We ran PET-OMat-S calculations in UPET for 17 crystals of space group I4/mcm and report their elastic constant C11, elastic constant C13 and volume per atom in the following table. The mean atomic mass is listed for reference and follows from the formula, not from any calculation.

```
crystal    C11 (GPa)  C13 (GPa)  mean atomic mass (u)  volume per atom (Å³)
CrCdF4           119       59.9                  40.1                13.414
CrFe4SiB2        367      130.8                  40.6                 9.771
Mn2P             251       80.5                  46.9                11.024
MnCo2            187      154.8                  57.6                11.145
Al3Mo5           337       97.1                  70.1                15.422
Al2Pt            168       81.3                  83.0                16.395
CoMo2            352      177.6                  83.6                13.986
AlPd3            251      128.1                  86.6                14.934
In2Ni            105       43.6                  96.1                19.040
KPb2Br5           28        6.1                 106.6                33.892
Ta5SiB2          479      143.5                 119.3                14.124
In2Pt            124       65.3                 141.6                21.124
TlSe              30       10.8                 141.7                30.388
CuIr2            290      200.0                 149.3                13.902
Ta2Pt            355      110.8                 185.7                17.736
Tl2Pt             88       30.7                 201.3                23.529
PtPb2             91       48.0                 203.2                24.476
```

The elastic constant C11 ranges from 28 GPa for KPb2Br5 to 479 GPa for Ta5SiB2. In most cases, the crystal with the higher elastic constant C11 also has the higher elastic constant C13. Compare CrFe4SiB2 and CuIr2: CrFe4SiB2 has a higher elastic constant C11, 367 GPa against 290 GPa, and still its elastic constant C13 of 130.8 GPa is lower than the 200.0 GPa of CuIr2.